Mean nearest-neighbour distance and longitudinal speed of sound calculated for crystals that contain aluminium

In this example, 12 crystals that contain aluminium are compared. Their mean nearest-neighbour distance and longitudinal speed of sound were calculated with PET-MAD-S 1.6, using UPET. The mean atomic mass is not calculated in the same way as the other columns. It is obtained from the formula alone.

| crystal | mean nearest-neighbour distance (Å) | longitudinal speed of sound (km/s) | mean atomic mass (u) |
|---|---|---|---|
| Al2PN (R3m) | 2.023 | 8.8 | 25 |
| Sc2AlN3 (I4/mmm) | 2.074 | 10.1 | 26 |
| YSc4AlN6 (C2/m) | 2.195 | 9.1 | 32 |
| Sr2VAlO6 (P4/mmm) | 2.019 | 8.1 | 35 |
| Al3Ga2InPN5 (Cm) | 1.968 | 7.6 | 36 |
| Al5Pd (I4/mcm) | 2.596 | 6.4 | 40 |
| Al3In (I4/mmm) | 2.951 | 4.6 | 49 |
| Al2Ga2SbAsP2 (Pm) | 2.418 | 5.4 | 57 |
| AlGa3Sb2P2 (Amm2) | 2.469 | 4.9 | 68 |
| Al3In4As7 (C2) | 2.517 | 4.6 | 76 |
| Al3GaInSb5 (Cm) | 2.681 | 4.2 | 87 |
| Al2Ga3In3Sb8 (Cm) | 2.700 | 3.8 | 99 |

- Of all crystals in the table, Sc2AlN3 has the highest longitudinal speed of sound, 10.1 km/s, while Al2Ga3In3Sb8 has the lowest longitudinal speed of sound, 3.8 km/s.
- As a rule, crystals with a higher mean atomic mass are seen to have a lower longitudinal speed of sound, although there are exceptions.
- Not all crystals follow the trend, as AlGa3Sb2P2 and Al3In show. The mean atomic mass is higher for AlGa3Sb2P2 (68 u versus 49 u), but the longitudinal speed of sound of AlGa3Sb2P2, 4.9 km/s, is higher than that of Al3In, 4.6 km/s.
- If only the 4 crystals that contain nitrogen are considered, a mean longitudinal speed of sound of 8.9 km/s is obtained, compared with 5.2 km/s for the remaining crystals.

Calculations of this kind do not show whether all of these crystals can be made. Some of them exist only on paper.